**Table of maximum atomic spin moment and mean nearest-neighbour distance for crystals that contain zirconium**

For 7 crystals that contain zirconium, the maximum atomic spin moment and mean nearest-neighbour distance were calculated with PBEsol, using Quantum ESPRESSO, and are collected in the table.

```json
[
  {"crystal": "ZrCo2Sn (Heusler)", "max. spin moment of an atom (μB)": 1.08, "mean nearest-neighbour distance (Å)": 2.685},
  {"crystal": "Zr2VN (P6_3/mmc)", "max. spin moment of an atom (μB)": 1.12, "mean nearest-neighbour distance (Å)": 2.417},
  {"crystal": "ZrFe2 (cubic Laves)", "max. spin moment of an atom (μB)": 1.82, "mean nearest-neighbour distance (Å)": 2.591},
  {"crystal": "Zr2CrN (P6_3/mmc)", "max. spin moment of an atom (μB)": 2.32, "mean nearest-neighbour distance (Å)": 2.403},
  {"crystal": "Zr2FePd3 (R-3m)", "max. spin moment of an atom (μB)": 2.59, "mean nearest-neighbour distance (Å)": 2.678},
  {"crystal": "ZrFeF6 (Fm-3m)", "max. spin moment of an atom (μB)": 3.45, "mean nearest-neighbour distance (Å)": 2.014},
  {"crystal": "ZrTiMn2O6 (R3)", "max. spin moment of an atom (μB)": 3.94, "mean nearest-neighbour distance (Å)": 1.999}
]
```

Where the maximum atomic spin moment is larger, the mean nearest-neighbour distance is usually smaller. Not all crystals follow this pattern. For Zr2FePd3, the maximum atomic spin moment is 2.59 μB and thus larger than the 1.12 μB of Zr2VN, while the mean nearest-neighbour distance of Zr2FePd3 (2.678 Å) is larger than that of Zr2VN (2.417 Å). At the top of the range in mean nearest-neighbour distance stands ZrCo2Sn with 2.685 Å. At the bottom stands ZrTiMn2O6 with 1.999 Å.